## Results for the minimum direct gaps of crystals that contain lead

We calculated the minimum direct gaps of 19 crystals that contain lead with LDA, using GPAW, and collected the results in the table below. All calculations used structures previously relaxed with PBE+D3(BJ). Values of the mean atomic mass were taken from the formula of each crystal rather than from the calculations.

```
crystal           minimum direct gap (eV)  mean atomic mass (u)
PbI2 (P3m1)                          2.02                   154
PbI2 (P6_3mc)                        2.03                   154
SnPb3I8 (P2/m)                       1.84                   146
ZnPb2I6 (P3m1)                       1.62                   138
CdPbI4 (P2/m)                        2.49                   138
YPbPI2 (P-6m2)                       0.84                   116
SrPbAsBr (Pmm2)                      0.95                   112
PbO (Pmn2_1)                         1.76                   112
SnPbAsP (R3m)                        0.50                   108
SnPbP2 (R3m)                         0.56                    97
GePbAsP (R3m)                        0.26                    96
ZnPbSeS (P3m1)                       0.26                    96
GePbBr6 (P312)                       1.06                    95
ZnPb3O4 (P4mm)                       1.73                    94
SnPbO2 (P4/nmm)                      1.68                    89
MgPbBr2Cl2 (Cm)                      3.45                    77
MgPbO2 (Amm2)                        1.20                    66
MgPbO2 (P4mm)                        2.32                    66
Ca2SnPbF8 (P4mm)                     3.27                    47
```

We found no systematic connection between the mean atomic mass and the minimum direct gap here. Grouping the crystals showed a mean minimum direct gap of 0.54 eV for the 4 that contain phosphorus, against 1.85 eV for all others.

It should be kept in mind that such calculations did not determine whether each of these crystals can be made, as some are purely hypothetical.